### Calculated band gap, maximum zone-centre phonon frequency without LO shift, density and volume per atom for crystals that contain beryllium

We have now calculated the band gap, maximum zone-centre phonon frequency without LO shift, density and volume per atom for 8 crystals that contain beryllium, using HSE06 in the unnamed code, and the results are collected in the table.

```
crystal        structure  band gap (eV)  max. phonon at Γ, no LO shift (cm⁻¹)  density (g/cm³)  volume per atom (Å³)
BeCu3Te4           P-43m           0.00                                 474.9             6.04                24.383
BeCu3O4            P-43m           0.00                                 737.3             5.54                 9.882
Be4CdTe5           I-4m2           2.48                                 522.2             5.31                24.600
Be2GeSnAs4           I-4           1.30                                 553.7             5.05                20.914
BeCdSi2As4           I-4           1.80                                 481.2             4.64                21.344
Mg3BeTe4           P-43m           3.26                                 403.7             4.02                30.595
BeO             P4_2/mnm           9.19                                 999.9             2.94                 7.074
Be2Si       antifluorite           0.00                                 450.6             2.09                12.227
```

At the top end of the maximum zone-centre phonon frequency without LO shift column is BeO (999.9 cm⁻¹), and at the bottom end is Mg3BeTe4 (403.7 cm⁻¹). Where the maximum zone-centre phonon frequency without LO shift is higher, the volume per atom is usually smaller. Compare Be4CdTe5 with Be2Si. The maximum zone-centre phonon frequency without LO shift is higher for Be4CdTe5 (522.2 cm⁻¹ against 450.6 cm⁻¹), but the volume per atom of Be4CdTe5 is larger (24.600 Å³ against 12.227 Å³). If we take only the 3 crystals that contain tellurium, their mean maximum zone-centre phonon frequency without LO shift is 466.9 cm⁻¹, while the rest of the table averages 644.5 cm⁻¹.